Formation energy and minimum direct gap of crystals of three elements

With PBEsol in Quantum ESPRESSO, the formation energy and minimum direct gap were calculated for 8 crystals of three elements. The table collects the results. The mean atomic mass is not a result of the calculations. It follows directly from the chemical formula.

```
crystal    structure  formation energy (eV/atom)  mean atomic mass (u)  minimum direct gap (eV)
LiScO2      P4_12_12                      −2.922                    21                      4.3
HfGeO4      P2_12_12                      −2.608                    53                      3.1
HfZnN2          P3m1                      −1.120                    68                      2.5
MgZn2O3           C2                      −1.865                    34                      1.4
CaZnTe2         R-3m                      −0.810                    90                      1.0
TaAu3S4        P-43m                      −0.358                   113                      1.0
Al2Ga3As5       Imm2                      −0.359                    64                      0.9
MgPb2Se3       P-3m1                      −0.745                   113                      0.4
```

- As a tendency, minimum direct gap drops as formation energy grows. Entries with a higher formation energy generally show a smaller minimum direct gap.
- For TaAu3S4 and MgPb2Se3 the tendency is reversed: formation energy −0.358 eV/atom against −0.745 eV/atom, minimum direct gap 1.0 eV against 0.4 eV, so TaAu3S4 has the higher formation energy but the larger minimum direct gap.
- A mean minimum direct gap of 2.9 eV is found for the 3 crystals that contain oxygen, and one of 1.2 eV for all others.
- At the top end of the minimum direct gap range stands LiScO2 with 4.3 eV. The bottom end is MgPb2Se3 with 0.4 eV.